**Density, volume per atom and formation energy of crystals that contain vanadium**

This table holds calculated density, volume per atom and formation energy for 8 crystals that contain vanadium. The method was PBEsol, and the program GPAW 26.7.0. Mean atomic masses follow from the formulas alone and are not part of the computed results.

| crystal | density (g/cm³) | volume per atom (Å³) | mean atomic mass (u) | formation energy (eV/atom) |
|---|---|---|---|---|
| VW (Cmmm) | 13.55 | 14.39 | 117.4 | -0.07 |
| VCu3Se4 (I-42m) | 5.69 | 20.32 | 69.7 | -0.29 |
| Sc2V2CuPd (P4/mmm) | 6.30 | 15.88 | 60.3 | -0.02 |
| VCo2 (CdI2 type) | 8.46 | 11.05 | 56.3 | 0.04 |
| VAlGe2 (R3m) | 5.13 | 18.07 | 55.8 | 0.35 |
| HfTi2VSi4 (Pmm2) | 6.10 | 14.90 | 54.7 | -0.50 |
| Nb3V3S8 (Pm) | 4.68 | 17.43 | 49.1 | -1.19 |
| KVO2 (P4/mmm) | 4.08 | 12.41 | 30.5 | -0.97 |

A higher density mostly goes together with a higher mean atomic mass in this table. Compared with VCu3Se4, VCo2 has a higher density, 8.46 g/cm³ against 5.69 g/cm³. Its mean atomic mass, however, is lower: 56.3 u against 69.7 u. Comparing VCu3Se4 with VCo2: the mean atomic mass is higher for VCu3Se4, but so is the volume per atom, 20.32 Å³ against 11.05 Å³. With density given by mass over volume per atom, the greater volume makes VCu3Se4 the less dense of the two. The density ranges from 4.08 g/cm³ for KVO2 to 13.55 g/cm³ for VW.